# Films that contain silicon: mean nearest-neighbour distance and surface energy

Below are 8 films that contain silicon. Their mean nearest-neighbour distance and surface energy were calculated with PET-OMAD-S. The program was UPET.

| crystal | crystal structure | film | mean nearest-neighbour distance (Å) | surface energy (J/m²) |
|---|---|---|---|---|
| ZrSiC2(11-20) | R3m | 8.3 Å | 1.94 | 1.34 |
| SiGeO4(010) | P2_1/c | 4.3 Å | 1.74 | 1.09 |
| TiSiGe(001) | C2/c | 4.4 Å | 2.48 | 1.68 |
| ZrSiS(100) | P4/nmm | 10.5 Å | 2.54 | 1.73 |
| SiGe2Pb3(11-20) | P3m1 | 6.8 Å | 2.67 | 0.51 |
| ZrWSi2Ge2(010) | Amm2 | 7.1 Å | 2.63 | 1.58 |
| ZrCuSi2(100) | P4/nmm | 3.7 Å | 2.38 | 1.87 |
| HfSi2(110) | Cmcm | 10.7 Å | 2.53 | 1.98 |

There is no clear link between the surface energy and the mean nearest-neighbour distance in this set. The mean nearest-neighbour distance ranges from 1.74 Å for SiGeO4(010) to 2.67 Å for SiGe2Pb3(11-20).